## Table of volume per atom, density and density of states near the Fermi level for crystals of three elements

This table holds calculated volume per atom, density and density of states near the Fermi level for 11 crystals of three elements. The calculations used PBEsol and were run in GPAW 26.7.0. I did not calculate the mean atomic mass. It comes directly from the chemical formula.

\begin{tabular}{lrrrrr}
\hline
crystal & structure & mean atomic mass (u) & volume per atom (Å³) & density (g/cm³) & DOS within 0.2 eV of the Fermi level (states/eV per atom) \\
\hline
BeAlB & half-Heusler & 15.6 & 10.12 & 2.56 & 0.037 \\
NaAuCl2 & Amm2 & 72.7 & 21.59 & 5.59 & 0.088 \\
InCuO & Cmme & 64.8 & 16.79 & 6.45 & 0.114 \\
AgAsSe2 & R-3m & 85.2 & 20.57 & 6.88 & 0.167 \\
NaMoO2 & R-3m & 37.7 & 10.22 & 6.13 & 0.265 \\
ZnCo2As & Heusler & 64.5 & 11.67 & 9.18 & 0.470 \\
Ni4SiGe & P-6m2 & 55.9 & 11.06 & 8.39 & 0.578 \\
TiVFe2 & P4/mmm & 52.6 & 12.00 & 7.28 & 0.939 \\
Zr4Cu3Ir & P4/mmm & 93.5 & 16.93 & 9.17 & 0.972 \\
CoNi2Cu & F-43m & 60.0 & 10.75 & 9.26 & 1.076 \\
TiAgRu2 & P4/mmm & 89.5 & 14.73 & 10.08 & 1.161 \\
\hline
\end{tabular}

In this set, TiAgRu2 has the highest density of states near the Fermi level and BeAlB the lowest density of states near the Fermi level, with values of 1.161 states/eV per atom and 0.037 states/eV per atom. The density of states near the Fermi level and the density tend to move together in this set: crystals with a higher density of states near the Fermi level usually have a higher density. TiVFe2 does not follow this: its density of states near the Fermi level is higher than that of ZnCo2As (0.939 states/eV per atom against 0.470 states/eV per atom), yet its density is lower (7.28 g/cm³ against 9.18 g/cm³).